Calculated values of formation energy, mean nearest-neighbour distance and net spin moment per atom are reported here for 8 crystals that contain germanium. They were obtained with GPAW at the WC level.

| crystal | structure | formation energy (eV/atom) | mean nearest-neighbour distance (Å) | net moment per atom (μB) |
|---|---|---|---|---|
| LaCrGe3 | P6_3/mmc | -0.511 | 2.60 | 0.25 |
| CoGe | CsCl type | -0.090 | 2.51 | 0.35 |
| Mn2AlCo4Ge | P4/mmm | -0.316 | 2.45 | 1.13 |
| MnCo2Ge | Heusler | -0.256 | 2.46 | 1.25 |
| Fe2CoGe | F-43m | -0.188 | 2.45 | 1.26 |
| Fe6SiGe2 | P-62m | -0.212 | 2.37 | 1.34 |
| Fe6SiGeSn | P-6 | -0.101 | 2.39 | 1.37 |
| Fe6Ge2B | P-62m | -0.219 | 2.26 | 1.38 |

The net spin moment per atom ranges from 0.25 μB for LaCrGe3 to 1.38 μB for Fe6Ge2B. Crystals with a larger net spin moment per atom generally have a smaller mean nearest-neighbour distance, although the trend is not without exceptions.

MnCo2Ge and Mn2AlCo4Ge depart from this trend: MnCo2Ge has the larger net spin moment per atom (1.25 μB against 1.13 μB), yet its mean nearest-neighbour distance is larger (2.46 Å against 2.45 Å). The mean net spin moment per atom is 1.34 μB for the 4 crystals that contain iron and 0.74 μB for those that do not.